## Transverse speed of sound, Poisson's ratio, Young's modulus and bulk modulus of crystals that contain silicon

Listed here are the transverse speed of sound, Poisson's ratio, Young's modulus and bulk modulus of 20 crystals that contain silicon. All values were obtained from PET-OMAD-S calculations run in UPET.

\begin{tabular}{lrrrrr}
\hline
crystal & structure & transverse speed of sound (km/s) & Poisson's ratio & Young's modulus (GPa) & bulk modulus (GPa) \\
\hline
AgAuHgSiTe4 & I-4 & 1.413 & 0.3690 & 38.70 & 49 \\
La2Y2Si3 & P-6m2 & 1.639 & 0.4013 & 31.60 & 53 \\
Mg3Cd5Si4 & P-43m & 2.292 & 0.3154 & 67.80 & 61 \\
SiSn & Imm2 & 2.343 & 0.3062 & 61.74 & 53 \\
LaIrSi3 & I4mm & 2.630 & 0.3083 & 141.32 & 123 \\
WSiAs & P4/nmm & 2.678 & 0.3147 & 197.86 & 178 \\
Si6GeSn2PbC6 & Pm & 2.969 & 0.2936 & 120.70 & 97 \\
OsSi & CsCl type & 3.066 & 0.2964 & 349.66 & 286 \\
Si3Sn & R3m & 3.084 & 0.2875 & 88.72 & 70 \\
ZnRu2Si & P4/mmm & 3.142 & 0.3039 & 248.88 & 212 \\
Si4GeSn & Imm2 & 3.203 & 0.2763 & 97.65 & 73 \\
Ta2W2Si5Ge3 & Pm & 3.591 & 0.2073 & 324.91 & 185 \\
Ti2WSi2Ge4 & C2 & 3.639 & 0.2137 & 253.33 & 147 \\
Si5Ge3 & P-4m2 & 3.649 & 0.2518 & 118.66 & 80 \\
W3Si4 & I4/mmm & 3.652 & 0.2208 & 374.85 & 224 \\
CaSi2 & R-3m & 4.267 & 0.2119 & 107.53 & 62 \\
V10SiPbB4 & I422 & 4.372 & 0.2212 & 326.95 & 195 \\
HfSi2SnO8 & Cmmm & 4.442 & 0.2718 & 333.56 & 244 \\
Na2MoSiO6 & R-3 & 5.402 & 0.2133 & 314.85 & 183 \\
Si3GeC2 & C222\_1 & 5.455 & 0.1969 & 269.55 & 148 \\
\hline
\end{tabular}

In terms of bulk modulus, OsSi comes out on top with 286 GPa, and AgAuHgSiTe4 at the bottom with 49 GPa. On the whole, Young's modulus increases along with bulk modulus: where the bulk modulus is higher, the Young's modulus is usually higher too. A counterexample is given by ZnRu2Si and Na2MoSiO6. Although ZnRu2Si has the higher bulk modulus (212 GPa against 183 GPa), a lower Young's modulus is obtained for it (248.88 GPa against 314.85 GPa). Whether each of these crystals can be made is not settled by calculations like these, and some exist only on paper.